# Computed density, volume per atom and band gap for a set of crystals that contain fluorine

The table lists the density, volume per atom and band gap of 6 crystals that contain fluorine, calculated with PBE in the unnamed plane-wave code. As is usual for PBE, the calculated band gaps were expected to be smaller than measured ones.

\begin{tabular}{lrrrr}
\hline
crystal & structure & density (g/cm³) & volume per atom (Å³) & band gap (eV) \\
\hline
CdF2 & R-3m & 6.1 & 13.7 & 2.94 \\
CdF2 & P-4m2 & 5.3 & 15.7 & 2.65 \\
BaMgPF & P4/nmm & 3.9 & 22.5 & 1.78 \\
CaF & wurtzite & 2.2 & 21.9 & 0.00 \\
BF & Cmme & 2.1 & 11.6 & 0.00 \\
CaF & Cmmm & 2.1 & 23.1 & 0.00 \\
\hline
\end{tabular}

On the whole, the band gap and the density rose together: crystals whose band gap was larger mostly also had a higher density.